## Mean nearest-neighbour distance, work function and surface energy for a set of films with (11-20) faces

Below are the mean nearest-neighbour distance, work function and surface energy of 18 films with (11-20) faces. The values come from r2SCAN calculations done in the unnamed plane-wave code, not from measurement.

```
crystal           crystal structure    film  mean nearest-neighbour distance (Å)  work function (eV)  surface energy (J/m²)
RuO3(11-20)                  P6_322  11.8 Å                               1.8198                6.77                  0.692
Au2PtIr(11-20)                P-6m2   5.5 Å                               2.5733                5.24                  1.458
Re3N(11-20)                   P-6m2   7.0 Å                               2.1742                4.79                  3.925
MoSiC2(11-20)                  P3m1   4.6 Å                               1.8600                4.62                  2.024
Al4CuPt(11-20)                 R-3m   6.2 Å                               2.4592                4.54                  1.480
TaN(11-20)                  WC type   5.9 Å                               2.1067                4.53                  3.390
HfB2(11-20)                  P6/mmm  10.9 Å                               2.0163                4.44                  3.789
NiBi(11-20)               NiAs type  10.3 Å                               2.6069                4.32                  0.819
NbMoN2(11-20)                 P-6m2   7.2 Å                               2.1069                4.31                  2.371
NbN(11-20)                  WC type  10.3 Å                               2.1662                4.11                  3.193
HfP(11-20)                 P6_3/mmc   5.4 Å                               2.4857                4.06                  1.841
Hf4BiAsP2(11-20)              P-6m2   9.3 Å                               2.5611                4.02                  1.640
TiAl4(11-20)                   R-3m   4.4 Å                               2.7224                4.00                  1.268
V3Al2WC2(11-20)                P3m1   5.8 Å                               2.1333                3.97                  2.926
HfNb2VC4(11-20)                 R3m   4.7 Å                               2.1153                3.86                  3.407
TiTaAlC(11-20)               P6_3mc   7.7 Å                               2.2478                3.45                  2.865
Hf3N2(11-20)                   R-3m  11.2 Å                               2.1808                3.14                  2.659
ZrTiVN3(11-20)                 P3m1   6.1 Å                               1.9865                2.97                  2.500
```

For these crystals, knowing the work function tells you little about the surface energy. RuO3(11-20) has the largest work function in the table, 6.77 eV, and ZrTiVN3(11-20) the smallest, 2.97 eV. The work function barely separates MoSiC2(11-20) and TaN(11-20), at 4.62 eV and 4.53 eV. The surface energy does: 2.024 J/m² against 3.390 J/m².